Table of change in volume per atom, density of states near the Fermi level and substitution energy for molybdenum-doped crystals that contain tungsten

The following table holds calculated values of the change in volume per atom, density of states near the Fermi level and substitution energy for 11 molybdenum-doped crystals that contain tungsten. The calculations were done with PBE in VASP.

```
crystal	crystal structure	defect	change in volume (%)	DOS within 0.4 eV of the Fermi level (states/eV per atom)	substitution energy (eV)
ZrWN2	P-6m2	Mo-doped, cell of 32 atoms	0.1	0.41	-0.690
Ta3WN4	P-6m2	Mo-doped, cell of 32 atoms	-0.1	0.25	-0.481
WSi2	I4/mmm	Mo-doped, cell of 27 atoms	-0.1	0.14	-0.480
ZrTa2WC4	Cmmm	Mo-doped, cell of 32 atoms	0.0	0.32	-0.143
Nb3W	Fm-3m	Mo-doped, cell of 32 atoms	-0.1	1.04	-0.115
IrWO4	Cmmm	Mo-doped, cell of 24 atoms	-0.2	0.33	-0.097
TiTa2WSi4	Pmm2	Mo-doped, cell of 32 atoms	-0.4	0.49	-0.061
HfNbW2C3	R3m	Mo-doped, cell of 28 atoms	-0.9	0.34	0.674
ZrWC	P3m1	Mo-doped, cell of 27 atoms	-1.6	0.51	0.800
Ti3WC4	R-3m	Mo-doped, cell of 32 atoms	-0.1	0.33	1.423
HfW2	cubic Laves	Mo-doped, cell of 24 atoms	-1.1	0.48	1.597
```

Of all crystals listed, Mo-doped HfW2 has the highest substitution energy, at 1.597 eV, and Mo-doped ZrWN2 the lowest, at -0.690 eV. Where the change in volume per atom is larger, the substitution energy is mostly lower. An exception is seen with Mo-doped Ti3WC4 and Mo-doped TiTa2WSi4: Mo-doped Ti3WC4 has the larger change in volume per atom (-0.1 % against -0.4 %), yet its substitution energy (1.423 eV) is higher than that of Mo-doped TiTa2WSi4 (-0.061 eV). For the 4 crystals that contain carbon, the mean substitution energy is 0.689 eV. For the remaining ones, it is -0.047 eV. All defects are neutral, and the energies given are for atoms exchanged with the pure elements.